**Calculated density, volume per atom and formation energy of crystals with the fluorite structure**

Here are the density, volume per atom and formation energy I calculated for 15 crystals with the fluorite structure, using PET-OMat-S as implemented in UPET 0.3.1. The mean atomic mass is listed only for reference, since it follows from the formula rather than from the calculations.

```
crystal  density (g/cm³)  volume per atom (Å³)  formation energy (eV/atom)  mean atomic mass (u)
CdH2                 5.8                 10.99                       0.504                  38.1
NiW2                14.8                 15.99                       0.773                 142.1
CuRu2                9.8                 14.98                       1.011                  88.6
PdSi2                5.5                 16.27                      -0.211                  54.2
PtSn2               10.2                 23.39                      -0.454                 144.2
NiSi2                4.8                 13.34                      -0.350                  38.3
CoCu2                7.4                 13.84                       0.665                  62.0
TiSi2                3.3                 17.45                       0.128                  34.7
NiPt2               15.7                 15.85                       0.216                 149.6
PtSi2                8.4                 16.55                      -0.423                  83.8
ZrH2                 5.6                  9.26                      -0.591                  31.1
CoSi2                5.0                 12.81                      -0.444                  38.4
IrMo2               11.7                 18.21                       0.572                 128.0
VH2                  4.7                  6.23                      -0.232                  17.7
NiMo2                8.8                 15.76                       0.674                  83.5
```

The volume per atom follows the mean atomic mass fairly well, in the sense that crystals whose mean atomic mass is higher mostly have a larger volume per atom too. Not every pair fits, though. CuRu2 has a mean atomic mass of 88.6 u and TiSi2 one of 34.7 u, so CuRu2 is the one with the higher mean atomic mass, and still its volume per atom of 14.98 Å³ is smaller than the 17.45 Å³ of TiSi2. NiPt2 and PtSi2 go against it too, since NiPt2 has the higher mean atomic mass (149.6 u against 83.8 u) and yet its volume per atom is smaller than that of PtSi2 (15.85 Å³ against 16.55 Å³). Averaged over the 3 crystals that contain hydrogen, the volume per atom is 8.83 Å³, compared with 16.20 Å³ for the rest. With each step down the group for the one element that changes, the volume per atom increases, as the series NiSi2 13.34 Å³, PdSi2 16.27 Å³, PtSi2 16.55 Å³ shows. A similar mean atomic mass does not guarantee a similar volume per atom: NiW2 and PtSn2 have mean atomic masses of 142.1 u and 144.2 u but volumes per atom of 15.99 Å³ and 23.39 Å³.